Calculated volume per atom, lattice parameter b and formation energy of crystals of space group Pm

For 8 crystals of space group Pm, the volume per atom, lattice parameter b and formation energy were calculated with revPBE+D3(BJ) in CP2K and are given in the table. Caution: not every crystal here is known to be makeable, and some exist only on paper.

| crystal | volume per atom (Å³) | b (Å) | formation energy (eV/atom) |
|---|---|---|---|
| SiGe5N8 | 12.1 | 3.06 | -0.245 |
| Cd4Te2SeS | 30.2 | 4.40 | -0.408 |
| Bi2Sb6Te10SeS | 29.8 | 4.21 | -0.190 |
| Hg4Te2SeS | 31.0 | 4.44 | -0.070 |
| AlInBiAs | 29.4 | 4.35 | -0.002 |
| AlInSbAs | 28.1 | 4.30 | -0.108 |
| Zn3CdO4 | 13.2 | 3.32 | -1.202 |
| Si3Ge3N8 | 11.3 | 2.99 | -0.608 |

Where the lattice parameter b is larger, the volume per atom is mostly larger too. The tendency fails for AlInBiAs and Bi2Sb6Te10SeS. Although AlInBiAs has the larger lattice parameter b (4.35 Å against 4.21 Å), its volume per atom is smaller (29.4 Å³ against 29.8 Å³). The largest volume per atom in the table belongs to Hg4Te2SeS (31.0 Å³), the smallest to Si3Ge3N8 (11.3 Å³).